Table of density of states near the Fermi level, density and mean nearest-neighbour distance for crystals of space group P6/mmm

Listed below are 7 crystals of space group P6/mmm with their density of states near the Fermi level, density and mean nearest-neighbour distance, as obtained from PBE calculations in SIESTA. Unlike the other columns, the mean atomic mass is determined by the composition alone and does not come from the calculations. Densities from PBE are usually slightly too low, because the volumes obtained with it are usually slightly larger than measured.

| crystal | DOS within 0.2 eV of the Fermi level (states/eV per atom) | density (g/cm³) | mean nearest-neighbour distance (Å) | mean atomic mass (u) |
|---|---|---|---|---|
| YB2 | 0.320 | 5.1 | 2.17 | 37 |
| HfGa2 | 0.371 | 10.0 | 2.65 | 106 |
| AgSn2 | 0.455 | 7.6 | 3.07 | 115 |
| SrGa2 | 0.458 | 4.7 | 2.85 | 76 |
| NbSi2 | 0.510 | 5.5 | 2.58 | 50 |
| CaZn2 | 0.627 | 4.4 | 2.78 | 57 |
| LaOs3Sn2 | 1.194 | 12.7 | 2.82 | 158 |

- The highest density in the table is found for LaOs3Sn2 (12.7 g/cm³), the lowest for CaZn2 (4.4 g/cm³).
- The mean atomic mass and the density largely increase together: the higher the density, the higher the mean atomic mass in most cases.
- One deviation is found for YB2 and CaZn2. The density is 5.1 g/cm³ for YB2 and 4.4 g/cm³ for CaZn2, while the mean atomic mass is 37 u and 57 u, so the mean atomic mass of YB2 is lower despite its higher density.
- The volume per atom is 21.385 Å³ for CaZn2 and 12.091 Å³ for YB2. This difference is large enough to make CaZn2 the less dense crystal despite its heavier atoms.